## Effective hole mass, mean nearest-neighbour distance and effective electron mass for a set of crystals that contain aluminium

The table below lists the effective hole mass, mean nearest-neighbour distance and effective electron mass of 9 crystals that contain aluminium, calculated with PBE in VASP.

| crystal | hole mass (mₑ) | mean nearest-neighbour distance (Å) | electron mass (mₑ) |
|---|---|---|---|
| AlIn3AsP3 (R3m) | 0.2 | 2.485 | 0.067 |
| Al5BiSb4 (I-4m2) | 0.1 | 2.710 | 0.055 |
| Al5B2As5P2 (R3m) | 0.2 | 2.285 | 0.112 |
| ScAlGa2In2N6 (Cm) | 0.7 | 2.004 | 0.167 |
| BaZrAl2S6 (I-42m) | 0.4 | 2.511 | 0.650 |
| AlGaBi2O6 (R3) | 1.8 | 2.008 | 0.519 |
| Sc3AlN4 (Pm) | 0.4 | 2.042 | 0.602 |
| AlAuSe2 (P6_3/mmc) | 0.5 | 2.469 | 0.143 |
| Al2GaBN4 (Ama2) | 0.6 | 1.733 | 0.506 |

A larger effective hole mass mostly goes together with a smaller mean nearest-neighbour distance in this table. A counterexample is given by BaZrAl2S6 and Al5B2As5P2. Although BaZrAl2S6 has the larger effective hole mass (0.4 mₑ against 0.2 mₑ), a larger mean nearest-neighbour distance is obtained for it (2.511 Å against 2.285 Å). Of all entries, Al5BiSb4 has the largest mean nearest-neighbour distance, at 2.710 Å, while Al2GaBN4 has the smallest mean nearest-neighbour distance, at 1.733 Å.